# Calculated values: band gap and electron affinity of films that contain zinc

For 6 films that contain zinc, the band gap and electron affinity were computed with optB86b-vdW using VASP 6.6.1, and the results are given in the table. Before these calculations, all structures had been relaxed using PBE.

```
crystal          crystal structure                    film  band gap (eV)  electron affinity (eV)
ZnSiAsP(11-20)                   –  8 Å, As at the surface          0.151                   4.952
ZnGeAsP(11-20)                 R3m                   8.0 Å          0.254                   4.807
ZnGeP2(110)                  I-42d                   9.7 Å          0.752                   4.726
ZnGeAs2(110)                 I-42d                   8.1 Å          0.393                   4.684
CaZn2Sb2(10-11)              P-3m1                  13.8 Å          0.313                   3.800
ZnBeO2(11-20)                 P3m1                   4.5 Å          2.586                   3.799
```

- At 2.586 eV, ZnBeO2(11-20) has the largest band gap in the table, and ZnSiAsP(11-20), at 0.151 eV, has the smallest.
- There is a general tendency for the band gap to be smaller when the electron affinity is larger.
- Compared with CaZn2Sb2(10-11), ZnGeP2(110) has a larger electron affinity (4.726 eV versus 3.800 eV) but a larger band gap (0.752 eV versus 0.313 eV), contrary to the general pattern.
- A mean band gap of 0.266 eV is found for the 3 crystals that contain arsenic, against 1.217 eV for all others in the table.
- In terms of electron affinity, CaZn2Sb2(10-11) (3.800 eV) and ZnBeO2(11-20) (3.799 eV) are almost indistinguishable. Their band gap, however, is 0.313 eV and 2.586 eV respectively.